**Calculated elastic constant C44 and Fermi velocity of crystals of space group F-43m that contain tin**

For each of 9 crystals of space group F-43m that contain tin, we calculated the elastic constant C44 and Fermi velocity with PBEsol, using the unnamed plane-wave code, and the results are collected in the table below.

| crystal | C44 (GPa) | mean Fermi velocity (×10⁵ m/s) |
|---|---|---|
| Fe2IrSn | 93.0 | 3.72 |
| LiScAuSn | 47.7 | 4.12 |
| Fe2NiSn | 104.8 | 3.22 |
| Fe2RuSn | 106.3 | 3.09 |
| Fe2CoSn | 111.4 | 3.39 |
| LiInAuSn | 3.8 | 8.72 |
| Fe2PtSn | 81.2 | 4.16 |
| LiZnAuSn | 25.4 | 10.55 |
| LiCdAuSn | 30.4 | 10.19 |

Of all the crystals in the table, Fe2CoSn has the highest elastic constant C44, at 111.4 GPa, and LiInAuSn the lowest elastic constant C44, at 3.8 GPa. If you sort the table by elastic constant C44, you will find that a higher elastic constant C44 generally means a lower Fermi velocity. One exception is worth pointing out: Fe2CoSn has a higher elastic constant C44 than Fe2NiSn (111.4 GPa against 104.8 GPa), but its Fermi velocity is higher, 3.39 ×10⁵ m/s compared with 3.22 ×10⁵ m/s.

It should be kept in mind that these calculations cannot show whether each crystal can be made. Some exist only on paper.